This page gathers band gaps for 7 crystals of space group P4_2/mnm that contain oxygen. None of these numbers are measured. They come from WC calculations run in Quantum ESPRESSO. Before running these calculations, we relaxed all structures with PBE. The mean atomic mass in the table is not a calculated result. It follows directly from the formula.

| crystal | band gap (eV) | mean atomic mass (u) |
|---|---|---|
| NbO2 | 0.00 | 41.6 |
| VO2 | 0.00 | 27.6 |
| WO2 | 0.00 | 71.9 |
| TiO2 | 1.82 | 26.6 |
| CaTa2O6 | 2.58 | 55.3 |
| Ta2ZnO6 | 2.78 | 58.1 |
| MgTa2O6 | 2.82 | 53.6 |

Sorting by band gap does not bring any clear order into mean atomic mass for this set. Averaged over the 3 crystals that contain tantalum, the band gap is 2.73 eV, compared with 0.46 eV for the rest. As a rule, WC underestimates band gaps relative to measurement.